# Results for nitrogen interstitials in crystals that contain silicon: defect formation energy and density of states near the Fermi level

The table below lists the defect formation energy and density of states near the Fermi level of 14 nitrogen interstitials in crystals that contain silicon, all of which were calculated with PBEsol in VASP 6.6.1.

```
crystal      crystal structure                            defect  defect formation energy (eV)  DOS within 0.4 eV of the Fermi level (states/eV per atom)
CoNi3Si8                  Cmmm  N interstitial, cell of 25 atoms                         1.761                                                       0.20
PtIrSiGe                Pmc2_1  N interstitial, cell of 33 atoms                         2.468                                                       0.20
Ta5Si3                P6_3/mcm  N interstitial, cell of 33 atoms                        -3.828                                                       0.47
PdPtSiGe                Pmn2_1  N interstitial, cell of 33 atoms                         1.900                                                       0.26
La2AuPt3Si4               Amm2  N interstitial, cell of 31 atoms                         0.107                                                       0.39
WMoSi4                    Cmme  N interstitial, cell of 37 atoms                         2.659                                                       0.15
YTaCu2Si4                 P4mm  N interstitial, cell of 33 atoms                        -0.558                                                       0.30
CoNiSi4                   Pmmn  N interstitial, cell of 25 atoms                         1.655                                                       0.18
WSi2                    I4/mmm  N interstitial, cell of 28 atoms                         2.677                                                       0.15
CoSi2                 fluorite  N interstitial, cell of 49 atoms                         1.736                                                       0.27
ZrTiSi2                 Pmn2_1  N interstitial, cell of 33 atoms                        -0.088                                                       0.38
Ta4ZnSiC2                P-6m2  N interstitial, cell of 33 atoms                        -0.991                                                       0.38
IrSi2                 fluorite  N interstitial, cell of 49 atoms                         0.831                                                       0.35
NiPdSi2                 Pmn2_1  N interstitial, cell of 33 atoms                         1.464                                                       0.27
```

The table suggests that a higher density of states near the Fermi level goes, more often than not, with a lower defect formation energy. This tendency does not hold everywhere. The N interstitial in PdPtSiGe has a higher density of states near the Fermi level than the N interstitial in CoNiSi4 (0.26 states/eV per atom against 0.18 states/eV per atom), yet its defect formation energy of 1.900 eV is higher than the 1.655 eV of the N interstitial in CoNiSi4. Another pair that departs from the tendency is the N interstitial in La2AuPt3Si4 and the N interstitial in YTaCu2Si4. Although the density of states near the Fermi level of the N interstitial in La2AuPt3Si4 is higher, at 0.39 states/eV per atom compared with 0.30 states/eV per atom, its defect formation energy is higher, with 0.107 eV against -0.558 eV for the N interstitial in YTaCu2Si4. On average, the density of states near the Fermi level is 0.38 states/eV per atom among the 3 crystals that contain tantalum, compared with 0.25 states/eV per atom among the rest of the table. The defect energies are for neutral defects, taking the pure elements as the reservoir for the atoms that are added or removed.